Below are calculated values of the density and volume per atom for 13 crystals of space group I-4m2, obtained with PET-OMAD-S in UPET. Unlike the other columns, the mean atomic mass comes straight from the chemical formula and was not calculated.

| crystal | mean atomic mass (u) | density (g/cm³) | volume per atom (Å³) |
|---|---|---|---|
| TiSiC | 29.32 | 4.25 | 11.456 |
| Sc2GaInN4 | 41.31 | 6.13 | 11.191 |
| Lu2VAsO8 | 50.32 | 6.44 | 12.967 |
| Zn5TeS4 | 58.27 | 4.65 | 20.815 |
| Be2Cd3TeS4 | 61.11 | 4.73 | 21.475 |
| AlIn4P5 | 64.11 | 4.38 | 24.311 |
| In3AsN2 | 74.57 | 6.47 | 19.127 |
| AlIn2As3 | 80.23 | 5.06 | 26.325 |
| Cd4HgS5 | 81.05 | 5.42 | 24.849 |
| GaGeSbSe4 | 82.86 | 5.79 | 23.744 |
| Cd4SbBr2N | 93.15 | 6.65 | 23.248 |
| ZrHfSe4 | 97.60 | 6.50 | 24.916 |
| GeSb2Te4 | 118.08 | 6.42 | 30.556 |

The largest volume per atom in the table belongs to GeSb2Te4, at 30.556 Å³, while Sc2GaInN4 has the smallest, at 11.191 Å³. On the whole, crystals with a higher mean atomic mass also tend to have a larger volume per atom, although the trend is not without exceptions. A counterexample is Cd4SbBr2N, whose mean atomic mass (93.15 u) is higher than that of AlIn2As3 (80.23 u) but whose volume per atom (23.248 Å³) is smaller than the value for AlIn2As3 (26.325 Å³).